### Lattice parameter a, band gap, formation energy and lattice parameter b for a set of crystals of space group Pm that contain nitrogen

The table lists the lattice parameter a, band gap, formation energy and lattice parameter b of 7 crystals of space group Pm that contain nitrogen. All values were calculated with WC in SIESTA.

```
crystal     a (Å)  band gap (eV)  formation energy (eV/atom)   b (Å)
HfTiCN       5.44            0.0                      -1.577  3.1402
HfTi5C3N3    5.30            0.0                      -1.588  3.0566
AlGa2BP2N2   5.58            0.0                      -0.484  3.3440
Si3Pb3N8     7.87            0.0                      -0.051  3.1669
Ti3Si3N8     7.84            1.7                      -1.455  3.0478
Zr3Si3N8     8.13            1.8                      -1.405  3.1624
Hf3Si3N8     8.10            2.2                      -1.473  3.1531
```

The lattice parameter a of Zr3Si3N8 is 8.13 Å, the largest in the table. The lattice parameter a of HfTi5C3N3 is 5.30 Å, the smallest. In most cases, a larger lattice parameter a goes with a larger band gap. Si3Pb3N8 and Ti3Si3N8 go against this tendency. The lattice parameter a of Si3Pb3N8 is larger, 7.87 Å against 7.84 Å. Yet its band gap is smaller, 0.0 eV against 1.7 eV. Among the crystals, 4 contain silicon. Their mean lattice parameter a is 7.99 Å, against 5.44 Å for the rest.